Calculated Grüneisen parameter and volume per atom of crystals that contain indium

This table holds calculated values of the Grüneisen parameter and volume per atom for 9 crystals that contain indium, obtained with PBEsol in VASP 6.6.1.

```
crystal     structure  Grüneisen parameter at 300 K  volume per atom (Å³)
ScAlIn2N4        Cmmm                         2.610                  11.3
InRh        CsCl type                         2.383                  16.2
InAg           P6/mmm                         1.928                  22.2
Y3InAg2         P-3m1                         1.703                  23.8
Na2In2Se3S         Cm                         1.498                  23.0
KInTe2         I4/mcm                         1.285                  33.3
Ga2InP3         I-4m2                         0.675                  21.8
AlGa2InAs4      I-42m                         0.620                  24.0
AlIn2As3         Imm2                         0.592                  26.3
```

The table shows a general tendency for the Grüneisen parameter to decrease as the volume per atom increases, although not in every case. Y3InAg2 and Ga2InP3 go against this tendency: Y3InAg2 has the larger volume per atom (23.8 Å³ against 21.8 Å³), yet its Grüneisen parameter is larger (1.703 against 0.675). The Grüneisen parameter is largest for ScAlIn2N4, at 2.610, and smallest for AlIn2As3, at 0.592.